I calculated the Young's modulus and mean nearest-neighbour distance for 18 crystals of space group R3m that contain arsenic with SevenNet-l3i5, using SevenNet, and put the results in the table below.

| crystal | Young's modulus (GPa) | mean nearest-neighbour distance (Å) |
|---|---|---|
| In4SbAs2P | 52.5 | 2.67 |
| Al4GaAs5 | 79.1 | 2.48 |
| Ga5SbAs3P | 74.8 | 2.47 |
| In5SbAs3P | 53.1 | 2.67 |
| Ga5AsP4 | 94.0 | 2.39 |
| Ga5As4P | 80.5 | 2.45 |
| B5As4P | 164.1 | 2.05 |
| In5As4P | 60.5 | 2.65 |
| Al5SbAs3P | 76.9 | 2.48 |
| Ga2In3AsP4 | 88.8 | 2.47 |
| GaIn4As5 | 58.1 | 2.62 |
| In4AsP2N | 71.8 | 2.44 |
| AlBSbAs | 80.1 | 2.26 |
| Sb3As5 | 43.9 | 2.65 |
| Al4SbAs2P | 75.3 | 2.47 |
| GaIn3Sb2As2 | 43.8 | 2.69 |
| Sb5As3 | 42.3 | 2.78 |
| Al3BSb3As | 66.6 | 2.49 |

Broadly, the crystals with a larger mean nearest-neighbour distance are the ones with a lower Young's modulus, though there are exceptions. Al4GaAs5 and In4AsP2N go against it. The mean nearest-neighbour distance of Al4GaAs5 is larger than that of In4AsP2N (2.48 Å and 2.44 Å), but the Young's modulus of Al4GaAs5 is higher: 79.1 GPa compared with 71.8 GPa. For Al5SbAs3P 76.9 GPa, Ga5SbAs3P 74.8 GPa, In5SbAs3P 53.1 GPa, where only one element is replaced by the next one down its group, the Young's modulus decreases steadily. For the 3 crystals that contain boron, the mean Young's modulus is 103.6 GPa. For all the others it is 66.4 GPa.